# Crystals of space group Pmma: bulk modulus, Debye temperature, Poisson's ratio and longitudinal speed of sound

We look at the bulk modulus, Debye temperature, Poisson's ratio and longitudinal speed of sound of 14 crystals of space group Pmma. The numbers are calculated, not measured. The method is MACE-MPA-0, and the program is MACE.

```
crystal    bulk modulus (GPa)  elastic Debye temperature (K)  Poisson's ratio  longitudinal speed of sound (km/s)
AlMoN2                    312                          736.3            0.299                                 8.8
LaGeNO2                   165                          555.3            0.235                                 6.5
ZrAlFe4                   155                          431.6            0.312                                 5.9
Ca2SO                      62                          413.5            0.286                                 6.0
ZnGeSnO4                  131                          393.1            0.349                                 5.8
HfNi2Si                   174                          375.6            0.320                                 5.2
Al4CdCo                    82                          341.3            0.328                                 5.1
TiCu                      121                          297.6            0.386                                 5.0
PdIr3SiGe                 241                          290.6            0.374                                 4.7
AlHgNO                     86                          284.4            0.342                                 4.4
ZrPtGe2                   124                          278.0            0.329                                 4.3
ThLaZn4                    52                          224.2            0.269                                 3.4
MgCd                       39                          210.4            0.315                                 3.4
AgAu3Sn4                   66                          133.3            0.406                                 2.9
```

AlMoN2 has the highest Debye temperature here, 736.3 K. AgAu3Sn4 has the lowest, 133.3 K. The longitudinal speed of sound and the Debye temperature tend to go together. A higher longitudinal speed of sound mostly comes with a higher Debye temperature. An exception appears with Ca2SO and ZrAlFe4. Of the two, Ca2SO has the higher longitudinal speed of sound: 6.0 km/s versus 5.9 km/s. Its Debye temperature, however, is lower: 413.5 K versus 431.6 K.